Crystals that contain silver compared by shear modulus, formation energy and longitudinal speed of sound

The table lists the shear modulus, formation energy and longitudinal speed of sound of 7 crystals that contain silver, calculated with PBE in VASP.

| crystal | structure | shear modulus (GPa) | formation energy (eV/atom) | longitudinal speed of sound (km/s) |
|---|---|---|---|---|
| CoAg3 | Cu3Au type | 31.36 | 0.35 | 3.8 |
| AgHF2 | R-3m | 4.76 | −1.31 | 3.3 |
| Cu3AgCl4 | P-43m | 7.69 | −0.42 | 3.6 |
| LiMg2Ag3 | P-3m1 | 18.52 | −0.25 | 3.7 |
| Li2AgAs | Cmcm | 13.99 | −0.48 | 3.5 |
| Cu3AgBr4 | P-43m | 9.30 | −0.34 | 3.2 |
| LiMg2Ag | Heusler | 25.77 | −0.22 | 4.7 |

No crystal in the table exceeds the formation energy of CoAg3, which is 0.35 eV/atom, and none falls below that of AgHF2, which is −1.31 eV/atom. With some exceptions, the crystals with higher shear moduli are also those with higher formation energies. Li2AgAs and Cu3AgCl4 run against this tendency. Although the shear modulus of Li2AgAs is higher, 13.99 GPa as against 7.69 GPa, its formation energy (−0.48 eV/atom) is lower than that of Cu3AgCl4 (−0.42 eV/atom).